This table presents the elastic constant C33, density and Young's modulus of 12 crystals that contain barium. The values were computed with PBE using the unnamed plane-wave code.

\begin{tabular}{lrrrr}
\hline
crystal & structure & C33 (GPa) & density (g/cm³) & Young's modulus (GPa) \\
\hline
BaHfFe2O6 & P4/mmm & 288 & 7.8 & 159 \\
BaSrPb2O6 & P4/mmm & 206 & 7.6 & 136 \\
BaHfAl2O6 & P4/mmm & 317 & 7.2 & 292 \\
Ba2ZrHfO6 & P4/mmm & 299 & 7.1 & 237 \\
Ba2TiPbO6 & P4mm & 123 & 7.0 & 158 \\
BaLaNi2O6 & P4/mmm & 246 & 6.9 & 202 \\
Ba3ZrRu2O9 & P-3m1 & 269 & 6.9 & 229 \\
Ba3ZrSn2O9 & P-3m1 & 256 & 6.7 & 219 \\
Ba3ZrNb2O9 & P-3m1 & 264 & 6.4 & 222 \\
Ba6GaN5 & P6\_3/mcm & 100 & 5.3 & 36 \\
BaBe3O4 & P-62c & 261 & 4.3 & 192 \\
BaCaSi4 & P-3m1 & 69 & 3.4 & 86 \\
\hline
\end{tabular}

Of all the entries, BaHfAl2O6 shows the highest Young's modulus (292 GPa) and Ba6GaN5 the lowest (36 GPa). As a rule, those crystals whose Young's modulus is higher also have an elastic constant C33 that is higher.

An exception is Ba3ZrSn2O9 compared with BaHfFe2O6. Its Young's modulus is higher: 219 GPa versus 159 GPa. Its elastic constant C33 is lower: 256 GPa versus 288 GPa. With Young's moduli of 159 GPa and 158 GPa, BaHfFe2O6 and Ba2TiPbO6 are almost alike in this respect, whereas their elastic constants C33, 288 GPa and 123 GPa, are clearly apart.